## Calculated work function and mean nearest-neighbour distance for a set of films with (010) faces

This screening covered 10 films with (010) faces. Their work function and mean nearest-neighbour distance were computed with PBEsol in Quantum ESPRESSO 7.5 and are collected in the table.

```
crystal        crystal structure                    film  work function (eV)  mean nearest-neighbour distance (Å)
TaW(010)                       –  9 Å, Ta at the surface                 4.9                                 2.72
ZrTiN2(010)                 C2/m                   4.7 Å                 3.1                                 2.10
In2Cu(010)                  C2/m                   3.5 Å                 4.0                                 2.57
RhPbBi(010)                 Ima2                   6.7 Å                 3.9                                 2.70
NiPtSiGe(010)             Pmc2_1                   5.9 Å                 4.8                                 2.32
ZrTi3N4(010)                C2/m                   4.6 Å                 3.2                                 2.04
HfWO4(010)                  Cmmm                  13.9 Å                 3.6                                 2.00
Sc3InN4(010)                C2/m                   4.8 Å                 3.8                                 2.17
TiIrSi2(010)              P2_1/m                   4.0 Å                 4.9                                 2.48
CoNiSiGe(010)             Pmn2_1                   5.3 Å                 4.8                                 2.32
```

HfWO4(010) and TaW(010) mark the lower and upper limits of the mean nearest-neighbour distance, with 2.00 Å and 2.72 Å respectively. Where the work function is larger, the mean nearest-neighbour distance is usually larger too. The rule does not hold for every pair. Although NiPtSiGe(010) has the larger work function (4.8 eV, compared with 3.9 eV for RhPbBi(010)), its mean nearest-neighbour distance of 2.32 Å is smaller than the 2.70 Å of RhPbBi(010).